# Crystals of space group I-42d that contain phosphorus: extinction coefficient at 193 nm, lattice parameter c and band gap

The table below lists the extinction coefficient at 193 nm, lattice parameter c and band gap of 6 crystals of space group I-42d that contain phosphorus, all calculated with r2SCAN in VASP 6.6.1.

\begin{tabular}{lrrr}
\hline
crystal & extinction coefficient at 193 nm & c (Å) & band gap (eV) \\
\hline
MgPbP2 & 2.173 & 11.89 & 0.75 \\
CuGeP2 & 2.367 & 10.48 & 0.00 \\
GeSnP2 & 2.413 & 8.35 & 0.00 \\
CdGeP2 & 2.471 & 10.83 & 1.24 \\
MgSiP2 & 2.481 & 10.18 & 1.62 \\
ZnSnP2 & 2.540 & 11.32 & 1.27 \\
\hline
\end{tabular}

Looking at extinction coefficient at 193 nm alone, ZnSnP2 leads with 2.540, and MgPbP2 trails with 2.173. By and large, the larger the band gap, the higher the extinction coefficient at 193 nm. The tendency has exceptions, among them MgPbP2 and GeSnP2. Although the band gap of MgPbP2 is larger, at 0.75 eV against 0.00 eV, its extinction coefficient at 193 nm is lower: 2.173 against 2.413.